**Calculated minimum direct gap, density and volume per atom of crystals of space group R-3m**

The table below collects the calculated minimum direct gap, density and volume per atom of 10 crystals of space group R-3m, obtained with r2SCAN in VASP. Only the mean atomic mass was not calculated, since it follows directly from the formula.

\begin{tabular}{lrrrr}
\hline
crystal & minimum direct gap (eV) & mean atomic mass (u) & density (g/cm³) & volume per atom (Å³) \\
\hline
Sc2Hf2InN5 & 1.0 & 63.17 & 8.096 & 12.958 \\
K4CdP2 & 1.3 & 47.25 & 2.173 & 36.109 \\
Li4NF & 1.3 & 10.13 & 1.708 & 9.843 \\
ZnSnN2 & 1.3 & 53.03 & 7.837 & 11.235 \\
CsPt2S3 & 1.5 & 103.21 & 6.588 & 26.016 \\
Sc3GaH12 & 1.8 & 13.54 & 1.399 & 16.074 \\
Li4ZnP2 & 2.2 & 22.16 & 2.045 & 17.986 \\
Ba2SeS & 2.6 & 96.42 & 4.595 & 34.845 \\
LaCuO2 & 2.8 & 58.61 & 5.383 & 18.080 \\
Ba3Nb2O8 & 5.4 & 55.83 & 5.324 & 17.411 \\
\hline
\end{tabular}

A higher mean atomic mass is, for the most part, accompanied by a higher density. Against this tendency, Ba2SeS has a higher mean atomic mass than ZnSnN2 (96.42 u against 53.03 u) but a lower density (4.595 g/cm³ against 7.837 g/cm³). Compared with ZnSnN2, Ba2SeS has the heavier atoms, yet its volume per atom of 34.845 Å³, against 11.235 Å³, is enough to make it the less dense of the two. Of the crystals listed, Sc2Hf2InN5 has the highest density, 8.096 g/cm³, and Sc3GaH12 the lowest, 1.399 g/cm³.